The table lists 9 crystals of three elements together with their mean nearest-neighbour distance and formation energy, as calculated with PBEsol in VASP. The mean atomic mass in the table follows from the formula alone, so no calculation was needed for it.

| crystal | structure | mean nearest-neighbour distance (Å) | formation energy (eV/atom) | mean atomic mass (u) |
|---|---|---|---|---|
| Ca3In2Sb4 | Pnnm | 2.95 | -0.658 | 92.99 |
| Fe2CoPt | P-6m2 | 2.50 | 0.066 | 91.43 |
| In4As3P | R3m | 2.60 | -0.189 | 89.38 |
| Ta2NbC3 | Cmcm | 2.22 | -0.667 | 81.81 |
| Zr3CN | R32 | 2.27 | -1.157 | 59.94 |
| WTeO6 | P2_1 | 1.87 | -1.531 | 50.93 |
| CsNa3Cl4 | Pm-3m | 3.08 | -1.722 | 42.96 |
| TiCuO2 | R-3m | 1.90 | -2.044 | 35.85 |
| VCrB2 | P-1 | 1.96 | -0.743 | 31.14 |

On the whole, the formation energy follows the mean atomic mass upward, although some crystals may not fit the trend. The trend does not hold for WTeO6 compared with VCrB2. With 50.93 u against 31.14 u, WTeO6 has the higher mean atomic mass, but its formation energy of -1.531 eV/atom is lower than that of VCrB2, which is -0.743 eV/atom. The formation energy is highest for Fe2CoPt and lowest for TiCuO2, with values of 0.066 eV/atom and -2.044 eV/atom.